# The minimum direct gaps of crystals of space group Fm-3m

The table below gives the minimum direct gaps of 17 crystals of space group Fm-3m, calculated with r2SCAN in VASP 6.6.1. Keep in mind that the structures were not relaxed with the same method: the relaxation was done with PBEsol. Unlike the other columns, the mean atomic mass needs no calculation, since the formula alone fixes it.

| crystal | mean atomic mass (u) | minimum direct gap (eV) |
|---|---|---|
| K2NbBiO6 | 47.61 | 0.79 |
| Li2TaNbO6 | 38.37 | 2.41 |
| Na2ScAgF6 | 31.28 | 2.61 |
| LaAl2BiO6 | 49.78 | 2.67 |
| K2SnCl6 | 45.51 | 2.90 |
| RbLi2BiI6 | 106.97 | 3.04 |
| RbK2BiI6 | 113.40 | 3.24 |
| Ca2LaNbO6 | 40.80 | 3.53 |
| Ba2LaNbO6 | 60.25 | 3.61 |
| Ba2ScTaO6 | 59.66 | 3.62 |
| Rb2ScInF6 | 44.47 | 3.97 |
| Sr2ZrHfO6 | 54.09 | 4.10 |
| Ca2HfSnO6 | 47.34 | 4.55 |
| Sr2HfSnO6 | 56.84 | 4.87 |
| KSbF6 | 34.36 | 6.25 |
| K2NaInF6 | 33.00 | 6.39 |
| Na2LiScF6 | 21.19 | 7.13 |

- Sorting the table by minimum direct gap does not put the mean atomic mass in any recognisable order.
- The largest minimum direct gap in the table belongs to Na2LiScF6, at 7.13 eV, and the smallest to K2NbBiO6, at 0.79 eV.
- It helps to group the crystals. Those that contain fluorine, 5 in all, have a mean minimum direct gap of 5.27 eV, while the others come to 3.28 eV.